For 11 crystals that contain boron, the minimum direct gap and volume per atom were calculated with r2SCAN using VASP 6.6.1, and the table gives the results.

| crystal | minimum direct gap (eV) | volume per atom (Å³) |
|---|---|---|
| B5As2P3 (C2) | 2.4 | 12.4 |
| BaSc2B2O7 (R32) | 4.6 | 17.8 |
| AlB2N3 (P-4m2) | 3.9 | 7.3 |
| B3AsPN (Cm) | 0.4 | 10.4 |
| YScBN3 (C2/m) | 1.1 | 11.0 |
| BAs (R-3m) | 2.3 | 13.9 |
| Sc3BN4 (P3m1) | 2.4 | 12.6 |
| B3AsP2 (I-4m2) | 1.3 | 12.3 |
| SrAl2B2O7 (R32) | 5.3 | 14.0 |
| In2B3N5 (Imm2) | 1.8 | 9.0 |
| GaBAs2 (Cm) | 0.6 | 18.0 |

No clear link between the volume per atom and the minimum direct gap appears in these data. For the rest of the table the mean minimum direct gap is 3.2 eV, compared with 1.4 eV for the 5 crystals that contain arsenic. For BaSc2B2O7, the volume per atom is 17.8 Å³ and the minimum direct gap 4.6 eV. For GaBAs2, these are 18.0 Å³ and 0.6 eV, close in the first but not in the second.